## Elastic constant C44 and Debye temperature of crystals that contain selenium

Calculated elastic constant C44 and Debye temperature of 7 crystals that contain selenium (SG4, VASP).

| crystal | structure | C44 (GPa) | elastic Debye temperature (K) |
|---|---|---|---|
| Ga3CuP2Se2 | P-4m2 | 48 | 336 |
| InCu2BSe4 | I-4 | 38 | 275 |
| HgSe | zinc blende | 22 | 145 |
| GaHgSbSe | R3m | 20 | 197 |
| Ba2HfSe2S2 | I4/mmm | 19 | 251 |
| Ga2TeSe2 | I4_1md | 18 | 194 |
| ScCuSe2 | I-42d | 4 | 127 |

In most cases a crystal with a higher elastic constant C44 also has a higher Debye temperature. HgSe is an exception: its elastic constant C44 is higher than that of Ba2HfSe2S2 (22 GPa against 19 GPa), yet its Debye temperature is lower (145 K against 251 K). Of all entries, Ga3CuP2Se2 has the highest Debye temperature and ScCuSe2 the lowest Debye temperature, at 336 K and 127 K.